The following data cover 15 films that contain antimony. For each, the table gives the mean nearest-neighbour distance, electron affinity and band gap, calculated with PBE in VASP.

```
crystal              crystal structure                    film  mean nearest-neighbour distance (Å)  electron affinity (eV)  band gap (eV)
Al4SbAsP2(010)                      Cm                   6.1 Å                               2.4125                     5.0          0.213
Ga5SbP4(100)                      Imm2                   6.0 Å                               2.3977                     4.8          0.440
AlGaSbP(11-20)                    P3m1                   6.2 Å                               2.4384                     4.5          0.506
Ga2SbP(100)                     Pmn2_1                   6.2 Å                               2.4403                     4.5          0.663
Ga2InSb2As(11-20)                 P3m1                   6.6 Å                               2.6218                     4.4          0.348
GaIn2SbAs2(010)                   Imm2                  19.6 Å                               2.5918                     4.3          0.221
In3Sb2As(100)                     Imm2                   6.9 Å                               2.7438                     4.3          0.393
Al6SbAs4P(010)                      Cm                  12.3 Å                               2.4509                     4.3          0.873
Al4Ga2Sb3As3(100)                    –  8 Å, Sb at the surface                               2.5000                     4.0          0.590
In5Sb2As3(100)                    Imm2                   9.0 Å                               2.7035                     4.0          0.736
AlGa4Sb5(11-20)                    R3m                   8.8 Å                               2.6820                     4.0          0.610
Al2In3Sb3As2(11-20)                R3m                   8.9 Å                               2.6568                     3.9          0.967
Al4Bi2SbP(11-20)                  P3m1                   8.7 Å                               2.5861                     3.7          0.973
InSb3Te4Se2(010)                    Cm                   4.2 Å                               2.6848                     3.7          1.382
Na3Sb(0001)                   P6_3/mmc                  14.3 Å                               3.1200                     2.3          0.512
```

Broadly, the band gap moves against the electron affinity: a larger electron affinity mostly goes with a smaller band gap. Al6SbAs4P(010) and Na3Sb(0001) show an exception. The electron affinity is larger for Al6SbAs4P(010) (4.3 eV, against 2.3 eV for Na3Sb(0001)), yet the band gap of Al6SbAs4P(010) is larger: 0.873 eV against 0.512 eV.